Below are the density of states near the Fermi level, change in volume per atom and distance to the site's neighbours for 9 point defects in crystals that contain potassium. All values come from PBEsol calculations that I ran in GPAW.

```
crystal   crystal structure                      defect  DOS within 0.4 eV of the Fermi level (states/eV per atom)  change in volume (%)  mean distance to neighbours (Å)
KBaNa4                P-6m2                    12.5% Hf                                                       0.97                 -9.30                             3.52
KCu4Se3              P4/mmm  Cs-doped, cell of 32 atoms                                                       0.47                  2.34                             3.47
KNb4O5F              P4/mmm                       20% B                                                       0.44                  2.62                             2.11
K2TiCuS4              P-6m2   F-doped, cell of 32 atoms                                                       0.40                  1.09                             3.07
KIn6Au4               P-6m2                    8.33% Cd                                                       0.35                 -0.36                             2.89
KGa2In2              I4/mmm                      10% Al                                                       0.30                  0.40                             2.79
KTiPBr2               P-6m2  Se-doped, cell of 35 atoms                                                       0.27                  0.66                             2.52
Rb2KVF6               Fm-3m                     16.7% O                                                       0.08                 -1.07                             1.65
K2ZrWO6              P4/mmm  Sb-doped, cell of 40 atoms                                                       0.03                 -1.89                             1.99
```

Distance to the site's neighbours and density of states near the Fermi level broadly move together. Most crystals with a larger distance to the site's neighbours also have a higher density of states near the Fermi level. Not every crystal fits. Compared with KNb4O5F with 20% B, KIn6Au4 with 8.33% Cd has a larger distance to the site's neighbours (2.89 Å versus 2.11 Å) but a lower density of states near the Fermi level (0.35 states/eV per atom versus 0.44 states/eV per atom). Of all entries, KBaNa4 with 12.5% Hf shows the highest density of states near the Fermi level (0.97 states/eV per atom), while Sb-doped K2ZrWO6 shows the lowest density of states near the Fermi level (0.03 states/eV per atom).